### Point defects in crystals that contain vanadium: calculated outward shift of the neighbours, defect formation energy, maximum shift of a host atom and maximum atomic spin moment

The following table summarizes the outward shift of the neighbours, defect formation energy, maximum shift of a host atom and maximum atomic spin moment of 7 point defects in crystals that contain vanadium, as calculated with VASP at the PBEsol level.

| crystal | crystal structure | defect | mean outward shift of neighbours (Å) | defect formation energy (eV) | max. shift of a host atom (Å) | max. spin moment of an atom (μB) |
|---|---|---|---|---|---|---|
| VSnO4 | Cmmm | O vacancy (next to 1 Sn and 2 V), cell of 23 atoms | 0.3 | 4.13 | 0.382 | 1.4 |
| ScV2BrN2 | P-6m2 | N vacancy, cell of 23 atoms | 0.2 | 3.73 | 0.171 | 0.1 |
| NbVO4 | P-42_1m | Nb vacancy, cell of 23 atoms | 0.1 | 4.94 | 0.324 | 1.1 |
| VNiSi | half-Heusler | Ni-on-Si antisite, cell of 24 atoms | 0.1 | 0.92 | 0.092 | 0.9 |
| MgVCrO4 | Imma | Mg vacancy, cell of 27 atoms | 0.1 | 3.54 | 0.089 | 2.7 |
| TiVO4 | Cmmm | V-on-Ti antisite, cell of 24 atoms | 0.0 | 1.86 | 0.047 | 1.0 |
| V3Ga3N8 | Pm | N vacancy (site 5 of 8), cell of 27 atoms | -0.1 | 2.19 | 0.154 | 0.4 |

A larger maximum shift of a host atom is generally accompanied by a higher defect formation energy, although the trend is not strict. This tendency does not hold for the O vacancy in VSnO4 and the Nb vacancy in NbVO4. Although the O vacancy in VSnO4 has the larger maximum shift of a host atom of the two (0.382 Å against 0.324 Å), its defect formation energy, 4.13 eV, is lower than that of the Nb vacancy in NbVO4, 4.94 eV. Of all entries, the Nb vacancy in NbVO4 shows the highest defect formation energy (4.94 eV) and the Ni-on-Si antisite in VNiSi the lowest (0.92 eV). Only neutral defects are treated here. Their energies are referenced to the pure elements, with which atoms are exchanged.